The table lists the surface energy and mean nearest-neighbour distance of 10 films with (11-20) faces that contain nitrogen, calculated with PET-OMat-S in UPET 0.3.1.

<table>
<tr><th>crystal</th><th>crystal structure</th><th>film</th><th>surface energy (J/m²)</th><th>mean nearest-neighbour distance (Å)</th></tr>
<tr><td>ScInN2(11-20)</td><td>R-3m</td><td>8.2 Å</td><td>1.9</td><td>2.1857</td></tr>
<tr><td>TaN(11-20)</td><td>WC type</td><td>8.9 Å</td><td>2.6</td><td>2.1523</td></tr>
<tr><td>HgSnN2(11-20)</td><td>P3m1</td><td>5.3 Å</td><td>0.7</td><td>2.0646</td></tr>
<tr><td>TiN(11-20)</td><td>WC type</td><td>10.1 Å</td><td>2.1</td><td>2.0635</td></tr>
<tr><td>TaMoCN(11-20)</td><td>P3m1</td><td>5.8 Å</td><td>2.0</td><td>2.0584</td></tr>
<tr><td>VN(11-20)</td><td>WC type</td><td>8.1 Å</td><td>3.1</td><td>1.9930</td></tr>
<tr><td>Ga3AlN4(11-20)</td><td>P3m1</td><td>7.9 Å</td><td>1.8</td><td>1.8928</td></tr>
<tr><td>MgGeN2(11-20)</td><td>R3m</td><td>4.8 Å</td><td>1.3</td><td>1.8530</td></tr>
<tr><td>AlN(11-20)</td><td>wurtzite</td><td>7.8 Å</td><td>2.3</td><td>1.8499</td></tr>
<tr><td>ZnSiN2(11-20)</td><td>P3m1</td><td>6.1 Å</td><td>1.0</td><td>1.7628</td></tr>
</table>

The mean nearest-neighbour distance ranges from 1.7628 Å for ZnSiN2(11-20) to 2.1857 Å for ScInN2(11-20). No clear connection between the mean nearest-neighbour distance and the surface energy can be seen in this table. HgSnN2(11-20) and TiN(11-20) have nearly the same mean nearest-neighbour distance (2.0646 Å and 2.0635 Å) but clearly different surface energies (0.7 J/m² and 2.1 J/m²).